Volume per atom and density of crystals of space group Pm-3

For 8 crystals of space group Pm-3, volume per atom and density were calculated with PBE in GPAW, and the table gives the results. Mean atomic mass needs no calculation and is derived from the formula.

| crystal | volume per atom (Å³) | mean atomic mass (u) | density (g/cm³) |
|---|---|---|---|
| Ta6AlSb | 18.17 | 154.3 | 14.100 |
| Ta6GaGe | 17.45 | 153.5 | 14.607 |
| NiIrMo6 | 15.06 | 103.3 | 11.392 |
| AlPtMo6 | 15.51 | 99.7 | 10.675 |
| AlMo6Sn | 16.05 | 90.2 | 9.328 |
| AlMo6Ge | 15.26 | 84.4 | 9.183 |
| AlMo6Si | 15.03 | 78.8 | 8.713 |
| V6OsGe | 13.65 | 71.1 | 8.646 |

Broadly, mean atomic mass rises with volume per atom. The tendency fails for AlMo6Sn and NiIrMo6: volume per atom 16.05 Å³ against 15.06 Å³, mean atomic mass 90.2 u against 103.3 u. The crystal with the larger volume per atom, AlMo6Sn, has the lower mean atomic mass. The volume per atom rises at every step of AlMo6Si 15.03 Å³, AlMo6Ge 15.26 Å³, AlMo6Sn 16.05 Å³, where a single element is replaced by the next one down its group.